### Band gaps of crystals of two elements

For 12 crystals of two elements, we collect here the band gaps as obtained from HSE06@PBE calculations carried out in GPAW. Structural relaxation had been carried out beforehand with PBEsol, and these structures were used without change. The mean atomic mass is not a result of the calculations but follows directly from the chemical formula.

| crystal | structure | mean atomic mass (u) | band gap (eV) |
|---|---|---|---|
| PbCl2 | Pnma | 93 | 4.763 |
| Al7Te10 | R32 | 86 | 2.186 |
| Mg3Sb2 | Pn-3m | 63 | 0.931 |
| ZrO2 | Pbca | 41 | 5.537 |
| Si3Ge | Imm2 | 39 | 0.898 |
| Al6S7 | P2_1/m | 30 | 0.541 |
| GeC3 | P-4m2 | 27 | 2.268 |
| Mg3P2 | Pn-3m | 27 | 1.799 |
| SiO2 | Imma | 20 | 7.177 |
| SiO2 | P6_522 | 20 | 7.417 |
| SiC7 | P3m1 | 14 | 1.952 |
| MgH2 | Pnma | 9 | 2.897 |

For these crystals, the band gap and the mean atomic mass appear to vary independently of one another. In terms of band gap, the table spans from Al6S7, at 0.541 eV, up to SiO2 (P6_522), at 7.417 eV.